## Surface energy and net spin moment per atom of films with (311) faces

Below are 7 films with (311) faces. For each one, the table shows the surface energy and net spin moment per atom that come out of our PBEsol calculations in VASP 6.6.1.

| crystal | crystal structure | film | surface energy (J/m²) | net moment per atom (μB) |
|---|---|---|---|---|
| AlNi3(311) | Cu3Au type | 6.4 Å | 2.6 | 0.158 |
| Ni(311) | fcc | 9.4 Å | 2.7 | 0.657 |
| MoO2(311) | fluorite | 8.9 Å | 2.0 | 0.657 |
| FeNi3(311) | Cu3Au type | 6.3 Å | 2.8 | 1.216 |
| MnNi3(311) | Cu3Au type | 5.3 Å | 2.8 | 1.345 |
| Co3Rh(311) | Cu3Au type | 5.4 Å | 2.8 | 1.589 |
| Co(311) | fcc | 10.4 Å | 3.0 | 1.673 |

The surface energy runs from 2.0 J/m² for MoO2(311) up to 3.0 J/m² for Co(311). If we compare any two crystals, the one with the higher surface energy most often has the larger net spin moment per atom as well. Take AlNi3(311) and MoO2(311). The surface energy of AlNi3(311) is higher, 2.6 J/m² against 2.0 J/m², but its net spin moment per atom, 0.158 μB, is smaller than that of MoO2(311), 0.657 μB.